The values below were calculated, not measured. They cover band gaps for 13 crystals that contain calcium and were obtained with LDA in FLEUR. The crystal structures had been relaxed with PBE+D3(BJ) beforehand. The mean atomic mass needed no calculation beyond the formula.

```
crystal,structure,band gap (eV),mean atomic mass (u)
CaPb2I6,P3m1,2.16,135
CaBiS2F,P4/nmm,0.72,66
CaSe2,I4/mmm,0.00,66
CaMgPI,R3m,1.72,56
CaLuH2N,P-6m2,0.00,46
CaMgPBr,R3m,1.76,44
CaZnCl4,P2/m,3.46,41
CaHBr,P4/nmm,3.65,40
Ca2P,R-3m,0.00,37
CaMgCl4,P2/m,4.61,34
Ca2O,R-3m,0.00,32
Ca2N,R-3m,0.00,31
CaScH2N,P-6m2,0.49,20
```

A mean band gap of 2.70 eV was found for the 3 crystals that contain magnesium, and of 1.05 eV for the others. Across these crystals, the band gap showed no clear dependence on the mean atomic mass.